Below are the shear modulus and mean nearest-neighbour distance of 14 crystals of space group Pm-3m. All values were calculated with PBEsol in VASP 6.6.1.

| crystal | shear modulus (GPa) | mean nearest-neighbour distance (Å) |
|---|---|---|
| AlFe3C | 109.9 | 2.01 |
| GaFe3C | 107.5 | 2.01 |
| InFe3C | 109.6 | 2.07 |
| Ti3GaN4 | 139.3 | 2.11 |
| Li4ClF3 | 37.3 | 2.19 |
| Ta3AlC | 16.0 | 2.30 |
| YIn3N4 | 104.7 | 2.36 |
| Sc3SnB | 73.0 | 2.49 |
| Lu3InP | 45.9 | 2.73 |
| RbAg3Cl4 | 10.4 | 2.86 |
| KAg3Br4 | 10.8 | 2.93 |
| La4Te3S | 27.6 | 3.13 |
| Na3LiI4 | 10.0 | 3.15 |
| HgPb3Te4 | 20.9 | 3.17 |

The shear modulus ranged from 10.0 GPa for Na3LiI4 to 139.3 GPa for Ti3GaN4. A larger mean nearest-neighbour distance tended to go with a lower shear modulus.

One exception was Lu3InP: its mean nearest-neighbour distance was larger than that of Ta3AlC (2.73 Å against 2.30 Å), yet its shear modulus was higher (45.9 GPa against 16.0 GPa). Taken as a group, the 3 crystals that contain iron averaged 109.0 GPa in shear modulus, the remaining ones 45.1 GPa.